**The minimum direct gap and mean nearest-neighbour distance of films that contain zinc**

The 11 films that contain zinc in the table below are compared by their minimum direct gap and mean nearest-neighbour distance. Every entry is a calculated value, obtained with r2SCAN+rVV10 as implemented in the unnamed code.

| crystal | crystal structure | film | minimum direct gap (eV) | mean nearest-neighbour distance (Å) |
|---|---|---|---|---|
| Y2ZnNiO6(11-20) | R-3 | 8.1 Å | 0.73 | 1.9365 |
| Mg2ZnHgO4(010) | Amm2 | 15.9 Å | 0.82 | 1.9684 |
| ZnSnAsP(010) | Cc | 12.2 Å | 1.04 | 2.4139 |
| HgZnTe2(110) | I-42d | 11.1 Å | 1.33 | 2.6500 |
| InGaZnO4(11-20) | R3m | 5.0 Å | 1.59 | 1.9288 |
| Zn2AsBr(11-20) | R3m | 8.1 Å | 1.63 | 2.3906 |
| ZnGeO3(001) | Pnma | 10.0 Å | 2.16 | 1.8953 |
| MgZn3O4(11-20) | P3m1 | 6.6 Å | 2.20 | 1.8989 |
| ZnMoO4(001) | P2/c | 7.3 Å | 2.70 | 1.8186 |
| Mg2ZnO3(010) | Immm | 4.3 Å | 2.89 | 2.0976 |
| ZnS(11-20) | wurtzite | 3.8 Å | 3.61 | 2.2423 |

The spread in mean nearest-neighbour distance is bounded by ZnMoO4(001), at 1.8186 Å, and HgZnTe2(110), at 2.6500 Å. The mean nearest-neighbour distance does not appear to follow the minimum direct gap in any recognisable way here.